Band gaps for crystals with the fluorite structure

Set: 6 crystals with the fluorite structure. Quantities: band gaps. Source: HSEsol calculations in the unnamed code. Relaxation of the structures preceded these runs and used PBEsol. The mean atomic mass was not computed in these runs. It is set by the composition.

```
crystal  mean atomic mass (u)  band gap (eV)
CaF2                     26.0           9.37
TiO2                     26.6           2.58
ZrO2                     41.1           4.96
PrO2                     57.6           0.00
ZrSe2                    83.1           0.00
RuO2                     44.4           2.42
```

A higher mean atomic mass usually goes with a smaller band gap in this table. The trend fails for ZrO2 against TiO2. Mean atomic mass: 41.1 u and 26.6 u. Band gap: 4.96 eV and 2.58 eV. The band gap of ZrO2 is larger despite the higher mean atomic mass.